Here we look at 18 crystals that contain magnesium. Their electronic permittivity and Poisson's ratio were calculated in VASP with PBEsol, and the table below shows the results.

| crystal | electronic relative permittivity | Poisson's ratio |
|---|---|---|
| MgZn2SeS2 (I-4m2) | 5.705 | 0.3277 |
| MgZnS2 (P3m1) | 5.044 | 0.3442 |
| MgTiO3 (cubic perovskite) | 6.404 | 0.2956 |
| MgZn2SeS2 (Imm2) | 5.662 | 0.3307 |
| SrCaMg2O8 (P-1) | 3.320 | 0.3451 |
| Mg3BeSe4 (P-43m) | 5.135 | 0.3355 |
| Mg5Se4S (Immm) | 6.399 | 0.2219 |
| MgCd2S3 (Imm2) | 5.397 | 0.3666 |
| Mg4H3F5 (Imm2) | 2.459 | 0.2678 |
| MgZnTe2O8 (P2) | 4.555 | 0.2838 |
| Mg2AlCuSe4 (I-42m) | 6.272 | 0.3491 |
| MgCdSi2P4 (I-4) | 9.914 | 0.3024 |
| Mg4AsBr5 (P-62m) | 3.992 | 0.3564 |
| Na4Mg2SeS3 (Fmm2) | 3.609 | 0.2973 |
| MgZn3Ge2O8 (R-3m) | 4.300 | 0.3172 |
| Mg3ZnSe4 (Cm) | 5.303 | 0.3540 |
| MgTeO4 (Cmcm) | 3.611 | 0.2565 |
| MgS (rock salt) | 5.479 | 0.2169 |

The electronic permittivity ranges from 2.459 for Mg4H3F5 up to 9.914 for MgCdSi2P4. The Poisson's ratio and the electronic permittivity do not appear to be related in any clear way for these crystals. With Poisson's ratios of 0.3024 and 0.2973, MgCdSi2P4 and Na4Mg2SeS3 are practically alike in this respect, but their electronic permittivities of 9.914 and 3.609 are clearly apart.